Calculations were carried out with VASP 6.6.1 at the PBE level for 12 crystals of two elements. The minimum optical phonon frequency, mean nearest-neighbour distance and maximum zone-centre phonon frequency without LO shift obtained are listed below.

```json
[
  {"crystal": "HgSb4", "structure": "P2_1/c", "min. optical phonon at Γ (cm⁻¹)": 18.5, "mean nearest-neighbour distance (Å)": 2.8399, "max. phonon at Γ, no LO shift (cm⁻¹)": 163.3},
  {"crystal": "In2Ni", "structure": "I4/mcm", "min. optical phonon at Γ (cm⁻¹)": 81.2, "mean nearest-neighbour distance (Å)": 2.7536, "max. phonon at Γ, no LO shift (cm⁻¹)": 187.2},
  {"crystal": "TaV2", "structure": "cubic Laves", "min. optical phonon at Γ (cm⁻¹)": 148.7, "mean nearest-neighbour distance (Å)": 2.6674, "max. phonon at Γ, no LO shift (cm⁻¹)": 363.5},
  {"crystal": "SiSn", "structure": "Pmm2", "min. optical phonon at Γ (cm⁻¹)": 43.8, "mean nearest-neighbour distance (Å)": 2.5486, "max. phonon at Γ, no LO shift (cm⁻¹)": 376.9},
  {"crystal": "WP2", "structure": "P6_3/mmc", "min. optical phonon at Γ (cm⁻¹)": 72.8, "mean nearest-neighbour distance (Å)": 2.2604, "max. phonon at Γ, no LO shift (cm⁻¹)": 553.0},
  {"crystal": "MnNi", "structure": "P4/mmm", "min. optical phonon at Γ (cm⁻¹)": 240.3, "mean nearest-neighbour distance (Å)": 2.5293, "max. phonon at Γ, no LO shift (cm⁻¹)": 243.5},
  {"crystal": "Pd2Si", "structure": "P6_3/mmc", "min. optical phonon at Γ (cm⁻¹)": -142.1, "mean nearest-neighbour distance (Å)": 2.5489, "max. phonon at Γ, no LO shift (cm⁻¹)": 311.2},
  {"crystal": "PdPt2", "structure": "CdI2 type", "min. optical phonon at Γ (cm⁻¹)": 66.5, "mean nearest-neighbour distance (Å)": 2.7905, "max. phonon at Γ, no LO shift (cm⁻¹)": 185.6},
  {"crystal": "BeF2", "structure": "fluorite", "min. optical phonon at Γ (cm⁻¹)": -344.8, "mean nearest-neighbour distance (Å)": 1.9775, "max. phonon at Γ, no LO shift (cm⁻¹)": 461.7},
  {"crystal": "GaCu", "structure": "P4/mmm", "min. optical phonon at Γ (cm⁻¹)": 109.3, "mean nearest-neighbour distance (Å)": 2.6983, "max. phonon at Γ, no LO shift (cm⁻¹)": 172.9},
  {"crystal": "HfSe2", "structure": "P2_1/c", "min. optical phonon at Γ (cm⁻¹)": 48.4, "mean nearest-neighbour distance (Å)": 2.6643, "max. phonon at Γ, no LO shift (cm⁻¹)": 235.7},
  {"crystal": "Rh2O3", "structure": "R-3c", "min. optical phonon at Γ (cm⁻¹)": 188.5, "mean nearest-neighbour distance (Å)": 2.0499, "max. phonon at Γ, no LO shift (cm⁻¹)": 591.6}
]
```

The maximum zone-centre phonon frequency without LO shift ranges from 163.3 cm⁻¹ for HgSb4 to 591.6 cm⁻¹ for Rh2O3. Where the maximum zone-centre phonon frequency without LO shift is higher, the mean nearest-neighbour distance is mostly smaller. Not every pair fits. For TaV2 the maximum zone-centre phonon frequency without LO shift is 363.5 cm⁻¹ and the mean nearest-neighbour distance is 2.6674 Å. For MnNi they are 243.5 cm⁻¹ and 2.5293 Å. The mean nearest-neighbour distance of TaV2 is larger, although its maximum zone-centre phonon frequency without LO shift is higher.

For the tabulated phonon frequencies, a negative sign marks an imaginary value. A structure that shows one or more such values is not stable in its present form.